### Crystals of space group C2: density and shear modulus

This section collects density and shear modulus for 17 crystals of space group C2. All values are my own PET-OMat-S results from UPET.

<table>
<tr><th>crystal</th><th>density (g/cm³)</th><th>shear modulus (GPa)</th></tr>
<tr><td>ZrHf2CN2</td><td>11.1</td><td>151.6</td></tr>
<tr><td>Al3GaOs2</td><td>10.3</td><td>100.0</td></tr>
<tr><td>TaVMo8Si3Ge3</td><td>9.1</td><td>109.2</td></tr>
<tr><td>LuSbAs</td><td>8.5</td><td>33.2</td></tr>
<tr><td>Ga4Co6Ge3Sn</td><td>8.3</td><td>51.3</td></tr>
<tr><td>Ti3TaSi4Ge4</td><td>6.6</td><td>95.1</td></tr>
<tr><td>Zr3HfSi6Ge2</td><td>6.2</td><td>80.5</td></tr>
<tr><td>Ag2HgSnSe2S2</td><td>5.8</td><td>14.2</td></tr>
<tr><td>Si3Ge5Pb2</td><td>5.6</td><td>33.6</td></tr>
<tr><td>Al2GaIn2N5</td><td>5.5</td><td>86.9</td></tr>
<tr><td>Ga2In4As5N</td><td>5.5</td><td>29.5</td></tr>
<tr><td>Ga3In2As5</td><td>5.2</td><td>30.9</td></tr>
<tr><td>In2SeS2</td><td>5.1</td><td>19.1</td></tr>
<tr><td>Cd2Ge2As3P</td><td>5.1</td><td>27.8</td></tr>
<tr><td>In2Cu2TeS3</td><td>5.1</td><td>22.9</td></tr>
<tr><td>Ba4Si7Ge</td><td>4.3</td><td>27.8</td></tr>
<tr><td>Ti3GeO8</td><td>2.0</td><td>19.4</td></tr>
</table>

Crystals with a higher shear modulus mostly have a higher density as well. The tendency does not hold for Cd2Ge2As3P and Ag2HgSnSe2S2. Although Cd2Ge2As3P has the higher shear modulus, 27.8 GPa compared with 14.2 GPa, its density of 5.1 g/cm³ is lower than the 5.8 g/cm³ of Ag2HgSnSe2S2. I see the same kind of exception when comparing Al2GaIn2N5 with LuSbAs. The shear modulus of Al2GaIn2N5 is higher, 86.9 GPa against 33.2 GPa, yet the density of Al2GaIn2N5 is lower, 5.5 g/cm³ against 8.5 g/cm³ for LuSbAs.